Computed transverse speed of sound, band gap, shear modulus and Poisson's ratio of crystals that contain cadmium

This table covers 10 crystals that contain cadmium. The columns give transverse speed of sound, band gap, shear modulus and Poisson's ratio, calculated with r2SCAN using the unnamed code.

```json
[
  {"crystal": "HgCdTe2", "structure": "P-4m2", "transverse speed of sound (km/s)": 1.441, "band gap (eV)": 0.280, "shear modulus (GPa)": 13.85, "Poisson's ratio": 0.35},
  {"crystal": "Cd3HgTe4", "structure": "P-43m", "transverse speed of sound (km/s)": 1.508, "band gap (eV)": 0.688, "shear modulus (GPa)": 14.01, "Poisson's ratio": 0.34},
  {"crystal": "CdHg3SeS3", "structure": "Amm2", "transverse speed of sound (km/s)": 1.454, "band gap (eV)": 0.000, "shear modulus (GPa)": 14.61, "Poisson's ratio": 0.38},
  {"crystal": "CdTe", "structure": "P3_221", "transverse speed of sound (km/s)": 1.696, "band gap (eV)": 0.598, "shear modulus (GPa)": 18.23, "Poisson's ratio": 0.32},
  {"crystal": "Zn3CdTe3Se", "structure": "P3m1", "transverse speed of sound (km/s)": 1.948, "band gap (eV)": 0.701, "shear modulus (GPa)": 21.15, "Poisson's ratio": 0.31},
  {"crystal": "KCdF3", "structure": "cubic perovskite", "transverse speed of sound (km/s)": 2.424, "band gap (eV)": 3.836, "shear modulus (GPa)": 24.12, "Poisson's ratio": 0.34},
  {"crystal": "ZnCdAs4", "structure": "F222", "transverse speed of sound (km/s)": 2.178, "band gap (eV)": 0.714, "shear modulus (GPa)": 26.81, "Poisson's ratio": 0.27},
  {"crystal": "ZnCdHgO3", "structure": "C2/m", "transverse speed of sound (km/s)": 1.745, "band gap (eV)": 0.698, "shear modulus (GPa)": 27.16, "Poisson's ratio": 0.37},
  {"crystal": "La4CdS6O", "structure": "P6_3mc", "transverse speed of sound (km/s)": 2.426, "band gap (eV)": 2.747, "shear modulus (GPa)": 31.36, "Poisson's ratio": 0.31},
  {"crystal": "CdS", "structure": "rock salt", "transverse speed of sound (km/s)": 2.558, "band gap (eV)": 0.753, "shear modulus (GPa)": 38.73, "Poisson's ratio": 0.30}
]
```

Crystals with a larger band gap mostly have a higher transverse speed of sound as well. The tendency does not hold for KCdF3 and CdS. KCdF3 has a larger band gap (3.836 eV vs. 0.753 eV). Its transverse speed of sound is nonetheless lower (2.424 km/s vs. 2.558 km/s).

The 4 crystals that contain mercury have a mean band gap of 0.416 eV. The others average 1.558 eV. For the band gap, CdHg3SeS3 marks the low end of the table and KCdF3 the high end.